Density, mean nearest-neighbour distance and band gap of crystals that contain oxygen

Consider the 8 crystals that contain oxygen in the table below, whose density, mean nearest-neighbour distance and band gap have been obtained from PBE calculations run in VASP. The mean atomic mass is fixed by the formula, so it is not among the calculated results.

| crystal | structure | mean atomic mass (u) | density (g/cm³) | mean nearest-neighbour distance (Å) | band gap (eV) |
|---|---|---|---|---|---|
| La2InBiO6 | P-6m2 | 69.8 | 6.8 | 2.2674 | 1.3 |
| BaHf2PbO6 | Amm2 | 79.8 | 9.0 | 2.1850 | 3.6 |
| Ba3SrNb2O9 | P6_3/mmc | 55.3 | 5.4 | 2.1684 | 3.4 |
| LaRu2BiO6 | R3 | 64.6 | 8.5 | 2.1218 | 0.0 |
| Ba2Ta2O7 | Imma | 68.1 | 7.5 | 2.0980 | 3.0 |
| ZrWO4 | P2/c | 56.5 | 6.9 | 2.0203 | 0.0 |
| Li2NbV3O8 | R-3m | 27.7 | 4.3 | 1.9745 | 0.0 |
| FeRuO3 | R3m | 41.0 | 5.3 | 1.9018 | 0.0 |

The mean nearest-neighbour distance is largest for La2InBiO6, at 2.2674 Å, and smallest for FeRuO3, at 1.9018 Å. There is a general tendency for the mean atomic mass to be higher in crystals whose mean nearest-neighbour distance is larger, even if not every pair follows it. Ba3SrNb2O9 and Ba2Ta2O7 go against this tendency. Ba3SrNb2O9 has the larger mean nearest-neighbour distance (2.1684 Å against 2.0980 Å), yet its mean atomic mass is lower: 55.3 u against 68.1 u.